**Computed lattice parameter b, effective hole mass and lattice parameter a for crystals of space group I2_12_12_1 that contain arsenic**

Below are calculated values for 10 crystals of space group I2_12_12_1 that contain arsenic. The table gives the lattice parameter b, effective hole mass and lattice parameter a, computed with r2SCAN in VASP. Calculations of this kind do not tell us whether each crystal can be made. Some of them exist only on paper.

| crystal | b (Å) | hole mass (mₑ) | a (Å) |
|---|---|---|---|
| ZnSiAsP | 5.505 | 0.3 | 5.47 |
| AlGaSbAs | 5.924 | 0.2 | 5.92 |
| ZnSnAsP | 5.763 | 0.1 | 5.74 |
| AlBAs2 | 5.360 | 0.3 | 5.25 |
| MgSiSbAs | 6.216 | 0.2 | 6.07 |
| Ga3CuAsPTe2 | 5.761 | 0.2 | 5.76 |
| MgSnAsP | 6.022 | 0.3 | 5.95 |
| ZnSiSbAs | 5.865 | 0.2 | 5.81 |
| MgSiAsP | 5.848 | 0.3 | 5.77 |
| CdSiSbAs | 6.206 | 0.1 | 6.07 |

Of the crystals in the table, 4 contain antimony. They average 5.97 Å in lattice parameter a. The remaining crystals average 5.66 Å. The lattice parameter b and the lattice parameter a tend to rise together. A larger lattice parameter b usually comes with a larger lattice parameter a. Compare ZnSnAsP with Ga3CuAsPTe2. The lattice parameter b is 5.763 Å for ZnSnAsP and 5.761 Å for Ga3CuAsPTe2. The lattice parameter a is 5.74 Å for ZnSnAsP and 5.76 Å for Ga3CuAsPTe2, so it is smaller for the crystal with the larger lattice parameter b.